# The band gap, mean nearest-neighbour distance and surface energy of films that contain indium

Here we summarize PBEsol calculations in VASP 6.6.1 of the band gap, mean nearest-neighbour distance and surface energy for 14 films that contain indium.

| crystal | crystal structure | film | band gap (eV) | mean nearest-neighbour distance (Å) | surface energy (J/m²) |
|---|---|---|---|---|---|
| In2AgAsSe2(100) | I-4m2 | 8.5 Å | 0.0 | 2.5793 | 0.42 |
| Ga2InSb3(100) | I-4m2 | 8.8 Å | 0.5 | 2.6769 | 0.51 |
| SrAl2InSb(11-20) | P3m1 | 9.0 Å | 0.0 | 2.8768 | 0.54 |
| Ga2InAs3(010) | Cmc2_1 | 10.6 Å | 0.8 | 2.4560 | 0.54 |
| AlInAsP(100) | Pmn2_1 | 4.1 Å | 1.8 | 2.3863 | 0.61 |
| In3Au2Sn(11-20) | R3m | 4.6 Å | 0.0 | 2.8142 | 0.68 |
| AlGa2InP4(010) | Cm | 7.8 Å | 1.7 | 2.3486 | 0.72 |
| Al3GaInP5(11-20) | R3m | 7.8 Å | 1.3 | 2.3533 | 0.85 |
| InN(001) | rock salt | 4.7 Å | 0.0 | 2.2948 | 0.91 |
| InNi2Sb(010) | Pmn2_1 | 18.3 Å | 0.0 | 2.5375 | 1.23 |
| InAlN2(11-20) | P3m1 | 6.6 Å | 1.2 | 1.9035 | 1.52 |
| AlGaInN3(010) | Cm | 9.8 Å | 1.2 | 1.9110 | 1.74 |
| ScGaInN3(11-20) | P3m1 | 7.9 Å | 0.0 | 2.1074 | 2.07 |
| Sc5InN6(100) | C2/m | 9.6 Å | 0.6 | 2.1110 | 2.78 |

On the whole, a higher surface energy goes with a smaller mean nearest-neighbour distance, but not in every case. One exception is InNi2Sb(010), with a surface energy of 1.23 J/m² and a mean nearest-neighbour distance of 2.5375 Å, compared with AlGa2InP4(010), with a surface energy of 0.72 J/m² and a mean nearest-neighbour distance of 2.3486 Å. Its surface energy is higher, but its mean nearest-neighbour distance is larger. Sc5InN6(100) and InAlN2(11-20) also go against the tendency. The surface energy of Sc5InN6(100) is higher (2.78 J/m² against 1.52 J/m²), but its mean nearest-neighbour distance (2.1110 Å) is larger than that of InAlN2(11-20) (1.9035 Å). In this table, SrAl2InSb(11-20) has the largest mean nearest-neighbour distance, at 2.8768 Å, and InAlN2(11-20) the smallest, at 1.9035 Å.